# Table of gap between filled and empty levels and maximum atomic spin moment: point defects in crystals that contain fluorine

Listed below are 14 point defects in crystals that contain fluorine with their gap between filled and empty levels and maximum atomic spin moment. All values were calculated with PBE0@PBE, using GPAW 26.7.0. Crystal structures were relaxed with PBEsol before these calculations.

```
crystal    crystal structure                                                                defect  gap between filled and empty levels (eV)  max. spin moment of an atom (μB)
BaIF                  P4/nmm                                           I vacancy, cell of 23 atoms                                     1.456                             0.014
CaPbF4                  R-3m    Sb-doped, −1% biaxial strain in the (0001) plane, cell of 24 atoms                                     1.758                             0.334
RbKAs2F12                P-1                                            Si-doped, cell of 32 atoms                                     1.831                             0.126
SrCaF4                  R-3m  In-doped, −1.5% biaxial strain in the (0001) plane, cell of 24 atoms                                     1.877                             0.340
PbBrF                 P4/nmm                                             S-doped, cell of 24 atoms                                     1.931                             0.400
LuYF6                  Fm-3m                                           F vacancy, cell of 31 atoms                                     2.000                             0.089
SnF2                P4_12_12                                                              12.5% In                                     2.033                             0.296
Tl2SiF6                Fm-3m                                            Hg-doped, cell of 36 atoms                                     2.259                             0.460
LiF                rock salt                                           F vacancy, cell of 53 atoms                                     3.146                             0.026
CsBrF4                  Immm                             F vacancy (site 1 of 3), cell of 23 atoms                                     3.482                             0.374
LiNbF6                   R-3                                                               16.7% O                                     3.666                             0.515
K2PtF6                 P-3m1                                      H interstitial, cell of 28 atoms                                     3.847                             0.655
KAlF4                 P4/mbm                                      F interstitial, cell of 25 atoms                                     4.457                             0.459
MgF2                  rutile                                             O-doped, cell of 24 atoms                                     5.104                             0.513
```

A larger maximum atomic spin moment tends to go with a larger gap between filled and empty levels, though not in every case. Not every pair follows the tendency. In-doped SrCaF4 has a larger maximum atomic spin moment than the F vacancy in LiF (0.340 μB and 0.026 μB), but its gap between filled and empty levels is smaller (1.877 eV and 3.146 eV). Hg-doped Tl2SiF6 and the F interstitial in KAlF4 have nearly the same maximum atomic spin moment (0.460 μB and 0.459 μB) but clearly different gap between filled and empty levels: 2.259 eV against 4.457 eV.